### Exercise: volume per atom and maximum zone-centre phonon frequency without LO shift across crystals of space group P-3m1

Using the unnamed code with PBEsol, volume per atom and maximum zone-centre phonon frequency without LO shift were computed for 11 crystals of space group P-3m1, and these values make up the table below.

| crystal | volume per atom (Å³) | max. phonon at Γ, no LO shift (cm⁻¹) |
|---|---|---|
| Mg3Bi2 | 27.603 | 231 |
| Pd3PtTe4 | 21.113 | 179 |
| KPrH2 | 17.423 | 748 |
| CrFeSe2 | 16.058 | 218 |
| Al5Cu | 15.290 | 323 |
| Zr2Nb4C3 | 14.614 | 617 |
| Ba3Zr2HfO9 | 14.533 | 786 |
| Ti2Nb4C3 | 13.423 | 646 |
| LaAl2BiO6 | 13.105 | 858 |
| Mg2TiO4 | 11.325 | 757 |
| NbRuN2 | 10.323 | 658 |

At the top of the range stands LaAl2BiO6, with a maximum zone-centre phonon frequency without LO shift of 858 cm⁻¹. At the bottom stands Pd3PtTe4, with 179 cm⁻¹. If the rows are compared pairwise, the one with the larger volume per atom usually has the lower maximum zone-centre phonon frequency without LO shift. Compare KPrH2 with Zr2Nb4C3. With 17.423 Å³ against 14.614 Å³, KPrH2 has the larger volume per atom, and still its maximum zone-centre phonon frequency without LO shift is higher: 748 cm⁻¹ against 617 cm⁻¹. Likewise, compare Ba3Zr2HfO9 with NbRuN2. The volume per atom of Ba3Zr2HfO9 is larger (14.533 Å³ versus 10.323 Å³), and still its maximum zone-centre phonon frequency without LO shift of 786 cm⁻¹ is higher than that of NbRuN2, which is 658 cm⁻¹. Among the crystals, 3 contain oxygen. Their mean maximum zone-centre phonon frequency without LO shift is 800 cm⁻¹, while that of the others is 452 cm⁻¹.